For 7 films that contain silicon we compute the ionisation energy and minimum direct gap with vdW-DF-cx, using SIESTA 5.4.2, and collect the results in the table below. Before these calculations, we relax the crystal structures with PBE.

```
crystal         crystal structure              film  ionisation energy (eV)  minimum direct gap (eV)
Si2Ge(001)                   C2/m  11.5 Å, H-capped                   4.560                    1.119
Al4SiC2(11-20)               R-3m             3.6 Å                   4.346                    1.128
ZnSiN2(11-20)                 R3m             6.1 Å                   5.601                    1.528
SiGe(100)                    Pmma   4.0 Å, H-capped                   5.077                    2.276
Si2N2O(010)                Cmc2_1             5.5 Å                   6.428                    2.650
SiGeO4(110)                C222_1            10.2 Å                   8.390                    4.016
Y2Si2O7(110)                 C2/m            10.8 Å                   6.198                    4.325
```

The ionisation energy and the minimum direct gap largely move together: where the ionisation energy is higher, the minimum direct gap is usually larger too. Si2Ge(001) and Al4SiC2(11-20) depart from the trend. With an ionisation energy of 4.560 eV, Si2Ge(001) exceeds Al4SiC2(11-20) (4.346 eV), yet the minimum direct gap of Si2Ge(001), 1.119 eV, is smaller than that of Al4SiC2(11-20), 1.128 eV. For the ionisation energy, SiGeO4(110) marks the upper end of the table at 8.390 eV, and Al4SiC2(11-20) marks the lower end at 4.346 eV. The 3 crystals that contain oxygen have a mean ionisation energy of 7.005 eV, the others one of 4.896 eV.